We report here the maximum shift of a host atom, outward shift of the neighbours, density of states near the Fermi level and defect formation energy of 6 point defects in crystals that contain silicon. Each value comes from a PBE calculation run in Quantum ESPRESSO.

| crystal | crystal structure | defect | max. shift of a host atom (Å) | mean outward shift of neighbours (Å) | DOS within 0.4 eV of the Fermi level (states/eV per atom) | defect formation energy (eV) |
|---|---|---|---|---|---|---|
| VFeCoSi | F-43m | Co-on-Fe antisite, cell of 32 atoms | 0.022 | 0.01 | 0.676 | 0.10 |
| WMoSi3Ge | P4mm | Mo vacancy, cell of 23 atoms | 0.083 | -0.03 | 0.221 | 3.27 |
| Ti3NbSi4 | Pmmm | Si vacancy (site 2 of 2), cell of 31 atoms | 0.114 | -0.03 | 0.686 | 2.01 |
| TiTa2Si4Ge2 | C2 | Ti-on-Si antisite (next to 5 Si, 2 Ta and 3 Ti), cell of 27 atoms | 0.124 | 0.03 | 0.364 | 1.02 |
| W2SiGe | Pmm2 | Si vacancy, cell of 31 atoms | 0.174 | -0.03 | 0.453 | 3.30 |
| TaSiC2 | P3m1 | C vacancy (site 6 of 6), cell of 35 atoms | 0.586 | 0.02 | 0.342 | 1.14 |

The defect formation energy and the outward shift of the neighbours tend to move in opposite directions: a higher defect formation energy usually comes with a smaller outward shift of the neighbours. An exception is found in the Ti-on-Si antisite in TiTa2Si4Ge2 and the Co-on-Fe antisite in VFeCoSi. The defect formation energy is 1.02 eV for the Ti-on-Si antisite in TiTa2Si4Ge2 and 0.10 eV for the Co-on-Fe antisite in VFeCoSi, so the Ti-on-Si antisite in TiTa2Si4Ge2 has the higher defect formation energy, while its outward shift of the neighbours, 0.03 Å, is larger than that of the Co-on-Fe antisite in VFeCoSi, 0.01 Å. The defect energies are for neutral defects, with atoms exchanged with the pure elements.